Using VASP with PBE, we calculated the defect formation energy, maximum shift of a host atom and outward shift of the neighbours of 10 tantalum vacancies. Here are the numbers.

\begin{tabular}{lrrrrr}
\hline
crystal & crystal structure & defect & defect formation energy (eV) & max. shift of a host atom (Å) & mean outward shift of neighbours (Å) \\
\hline
HfTaN2 & P-6m2 & Ta vacancy, cell of 35 atoms & 2.195 & 0.13 & 0.11 \\
Ta3NbC4 & P-6m2 & Ta vacancy (site 2 of 2), cell of 31 atoms & 4.041 & 0.11 & 0.05 \\
TaN & WC type & Ta vacancy, cell of 35 atoms & 1.055 & 0.15 & 0.10 \\
TaC & P3m1 & Ta vacancy (site 1 of 5), cell of 29 atoms & 3.768 & 0.33 & 0.21 \\
ZrTa2C3 & Pmmn & Ta vacancy (site 1 of 2), cell of 23 atoms & 5.673 & 0.10 & 0.08 \\
LiTaO3 & R-3 & Ta vacancy, cell of 39 atoms & 16.854 & 0.65 & 0.31 \\
Ta4Zn5 & I4/mmm & Ta vacancy, cell of 26 atoms & 2.251 & 0.26 & -0.05 \\
KLiTa2O6 & Pmm2 & Ta vacancy, cell of 29 atoms & 13.618 & 1.92 & 0.35 \\
Ta2Nb2AsP3 & Cm & Ta vacancy (next to 6 P), cell of 23 atoms & 4.139 & 0.06 & -0.01 \\
TaCoSb & half-Heusler & Ta vacancy, cell of 23 atoms & -2.857 & 0.14 & 0.14 \\
\hline
\end{tabular}

The outward shift of the neighbours is largest for the Ta vacancy in KLiTa2O6 (0.35 Å) and smallest for the Ta vacancy in Ta4Zn5 (-0.05 Å). Crystals with a larger maximum shift of a host atom tend to have a larger outward shift of the neighbours as well, though not in every case. For the Ta vacancy in Ta4Zn5 against the Ta vacancy in HfTaN2 it works the other way: the larger maximum shift of a host atom belongs to the Ta vacancy in Ta4Zn5 (0.26 Å against 0.13 Å), but the outward shift of the neighbours of the Ta vacancy in Ta4Zn5 is smaller (-0.05 Å against 0.11 Å). The energies below are for neutral defects, with the pure elements as the reference for atoms added or removed.